Maximum atomic spin moment and mean nearest-neighbour distance of single layers

GPAW 26.7.0 calculations with PBEsol give the maximum atomic spin moment and mean nearest-neighbour distance of the 8 single layers listed here.

```
crystal    max. spin moment of an atom (μB)  mean nearest-neighbour distance (Å)
AlFeP2S6                                2.7                                 2.14
Cr2Cl3F3                                2.7                                 2.09
MnBi2Te4                                4.1                                 2.95
CrCoS2I2                                2.6                                 2.40
CrSbS3                                  2.7                                 2.39
VTeS                                    0.6                                 2.45
NiCl2                                   1.4                                 2.36
Ti3WTe6S2                               0.2                                 2.55
```

Extremes of maximum atomic spin moment: MnBi2Te4 at 4.1 μB and Ti3WTe6S2 at 0.2 μB. Mean nearest-neighbour distance and maximum atomic spin moment show no clear relation in this table.